### Maximum atomic spin moment and maximum gap near the Fermi level for a set of point defects in crystals that contain bismuth

In this table, 10 point defects in crystals that contain bismuth appear with their maximum atomic spin moment and maximum gap near the Fermi level. None of the numbers were measured. All were calculated with PBEsol in GPAW.

\begin{tabular}{lrrrr}
\hline
crystal & crystal structure & defect & max. spin moment of an atom (μB) & max. gap near the Fermi level (eV) \\
\hline
BiAsO4 & I4\_1/a & Bi vacancy, cell of 23 atoms & 0.1 & 2.85 \\
ScAlBi2O6 & R3 & Bi vacancy (site 2 of 2), cell of 29 atoms & 0.1 & 2.73 \\
Li3BiS3 & R3c & 25\% Pb & 0.1 & 2.14 \\
Sc2FeBiO6 & R3 & Pb-doped, cell of 40 atoms & 3.8 & 1.00 \\
NaBiSeS & R3m & Bi-on-Se antisite, cell of 28 atoms & 0.1 & 0.86 \\
BiSb3Te6 & – & Ti-doped, sheet, cell of 20 atoms & 0.6 & 0.62 \\
BiFeO3 & R3c & Fe-on-Bi antisite, cell of 30 atoms & 3.8 & 0.51 \\
LaFeBi2O6 & R3 & Cd-doped, cell of 30 atoms & 3.9 & 0.48 \\
ScFeBi2O6 & R3 & Cd-doped, cell of 30 atoms & 3.9 & 0.34 \\
AlFeBi2O6 & R3 & Fe-on-Al antisite, cell of 40 atoms & 3.9 & 0.20 \\
\hline
\end{tabular}

The largest maximum gap near the Fermi level in the table belongs to the Bi vacancy in BiAsO4, at 2.85 eV, and the smallest to the Fe-on-Al antisite in AlFeBi2O6, at 0.20 eV. On the whole, maximum atomic spin moment and maximum gap near the Fermi level move in opposite directions: where the maximum atomic spin moment is larger, the maximum gap near the Fermi level tends to be smaller. One exception is Pb-doped Sc2FeBiO6: its maximum atomic spin moment is larger than that of Ti-doped BiSb3Te6 (3.8 μB against 0.6 μB), yet its maximum gap near the Fermi level is larger, at 1.00 eV against 0.62 eV. For the crystals that contain iron, 5 in number, the mean maximum gap near the Fermi level is 0.51 eV. The rest come to 1.84 eV.